Formation energy, band gap, effective electron mass and mean nearest-neighbour distance across crystals that contain oxygen

We now look at 8 crystals that contain oxygen. Their formation energy, band gap, effective electron mass and mean nearest-neighbour distance, as given below, come from RPBE calculations carried out in SIESTA.

\begin{tabular}{lrrrrr}
\hline
crystal & structure & formation energy (eV/atom) & band gap (eV) & electron mass (mₑ) & mean nearest-neighbour distance (Å) \\
\hline
GaInO3 & R32 & -1.579 & 1.13 & 0.145 & 2.09 \\
Hf3TiO8 & Cmmm & -3.116 & 1.64 & 1.528 & 2.17 \\
BaSrZr2O6 & Amm2 & -3.312 & 3.15 & 0.536 & 2.25 \\
AlGaO3 & R32 & -2.223 & 3.48 & 0.295 & 1.93 \\
Sc2TaNbO8 & P2 & -3.051 & 3.48 & 1.984 & 1.97 \\
CsScWMoO8 & P3m1 & -2.476 & 3.62 & 1.342 & 1.96 \\
Zr2GeO6 & C2 & -2.562 & 4.40 & 0.818 & 1.87 \\
SiCO4 & Cc & -1.554 & 6.64 & 0.718 & 1.44 \\
\hline
\end{tabular}

Crystals with a larger mean nearest-neighbour distance mostly have a smaller band gap, although this is a tendency rather than a strict rule. An exception appears with BaSrZr2O6 and GaInO3. The band gap of BaSrZr2O6 is larger (3.15 eV, against 1.13 eV for GaInO3), even though BaSrZr2O6 has the larger mean nearest-neighbour distance (2.25 Å, against 2.09 Å). For the mean nearest-neighbour distance, the two extremes are BaSrZr2O6, at 2.25 Å, and SiCO4, at 1.44 Å.